Below are the outward shift of the neighbours, maximum shift of a host atom and defect formation energy of 9 cadmium vacancies in crystals that contain selenium. None of these numbers comes from experiment. They were all calculated in GPAW 26.7.0 at the PBE level.

```
crystal	crystal structure	defect	mean outward shift of neighbours (Å)	max. shift of a host atom (Å)	defect formation energy (eV)
In2CdSe4	P-42m	Cd vacancy, cell of 27 atoms	-0.519	0.738	2.66
Cd8Te6SeS	Pmm2	Cd vacancy (next to 1 Se and 3 Te), cell of 31 atoms	-0.228	0.284	2.72
Cd3TeSeS	P3m1	Cd vacancy (next to 3 Se and 1 Te), cell of 23 atoms	-0.182	0.281	2.73
Cd4Hg2Se5S	P3m1	Cd vacancy (site 4 of 4), cell of 35 atoms	-0.166	0.251	3.11
Cd2HgSeS2	P3m1	Cd vacancy (next to 1 S and 3 Se), cell of 23 atoms	-0.164	0.167	3.27
Zn3CdSe2S2	P3m1	Cd vacancy, cell of 31 atoms	-0.160	0.174	3.45
Cd4TeSe2S	Pm	Cd vacancy (site 3 of 4), cell of 31 atoms	-0.146	0.412	2.94
ZnCd5Se5S	Pm	Cd vacancy (site 5 of 5), cell of 23 atoms	-0.109	0.174	3.27
Al2CdSe4	spinel	Cd vacancy, cell of 27 atoms	-0.049	0.075	2.76
```

In this set, the Cd vacancy in Al2CdSe4 has the largest outward shift of the neighbours: -0.049 Å. The Cd vacancy in In2CdSe4 lies at the other end, with -0.519 Å. Now compare outward shift of the neighbours and maximum shift of a host atom. Crystals with a larger outward shift of the neighbours mostly have a smaller maximum shift of a host atom. This is a tendency, not a strict rule. Not every pair follows the trend. For the Cd vacancy in Cd4TeSe2S the outward shift of the neighbours is -0.146 Å and the maximum shift of a host atom is 0.412 Å. For the Cd vacancy in Cd4Hg2Se5S they are -0.166 Å and 0.251 Å. So the Cd vacancy in Cd4TeSe2S has the larger outward shift of the neighbours, but its maximum shift of a host atom is larger.

These are neutral defects. Their energies are given for atoms exchanged with the pure elements.